Bulk modulus, transverse speed of sound and density for a set of crystals of space group Pm-3m

The table lists the bulk modulus, transverse speed of sound and density of 9 crystals of space group Pm-3m. All values were calculated with PET-OMAD-S in UPET.

```
crystal   bulk modulus (GPa)  transverse speed of sound (km/s)  density (g/cm³)
Lu3TiN4               191.74                               3.9           11.064
ZrIn3N4               173.58                               3.4            8.099
Sc4Bi3Sb               63.24                               2.2            7.507
RbAg3Br4               34.50                               1.3            5.665
Sr4SeO3                64.37                               3.1            4.769
Rb3AgCl4               19.59                               1.7            3.399
KNa3Br4                19.64                               1.9            3.082
Na4ICl3                21.71                               2.2            2.669
K4H3I                  15.34                               2.3            1.871
```

The highest bulk modulus here is 191.74 GPa, for Lu3TiN4. The lowest is 15.34 GPa, for K4H3I. Where the bulk modulus is higher, the density is mostly higher too. Na4ICl3 has a higher bulk modulus than Rb3AgCl4, at 21.71 GPa against 19.59 GPa. Yet its density is lower, at 2.669 g/cm³ against 3.399 g/cm³.